Below, the table shows the maximum gap near the Fermi level and distance to the site's neighbours of 8 point defects in crystals that contain germanium, as we calculate them with PBEsol in VASP.

```
crystal     crystal structure                      defect  max. gap near the Fermi level (eV)  mean distance to neighbours (Å)
GeSb2Te4                    –               25% Br, sheet                               0.509                           2.9828
ZrPtGe           half-Heusler  Co-doped, cell of 24 atoms                               1.126                           2.5411
ZnCu2GeS4               I-42m  In-doped, cell of 40 atoms                               0.451                           2.4510
Zn4GeSnO8               F-43m  Cd-doped, cell of 28 atoms                               0.747                           2.2479
CaLi2GeSO3                 Cm  Sb-doped, cell of 32 atoms                               1.797                           1.9726
Mg2TiGeO6                  R3  Al-doped, cell of 40 atoms                               3.325                           1.9272
SiGeO4                P-42_1m  Al-doped, cell of 24 atoms                               3.382                           1.8826
GeO2                 P4_12_12  Se-doped, cell of 24 atoms                               2.673                           1.8549
```

Most crystals follow one pattern here: the larger the maximum gap near the Fermi level, the smaller the distance to the site's neighbours. The trend breaks for GeSb2Te4 with 25% Br and In-doped ZnCu2GeS4. Although the maximum gap near the Fermi level of GeSb2Te4 with 25% Br is larger (0.509 eV, compared with 0.451 eV for In-doped ZnCu2GeS4), the distance to the site's neighbours of GeSb2Te4 with 25% Br is larger (2.9828 Å, compared with 2.4510 Å). The mean maximum gap near the Fermi level is 2.385 eV for the 5 crystals that contain oxygen, compared with 0.695 eV for the rest of the table.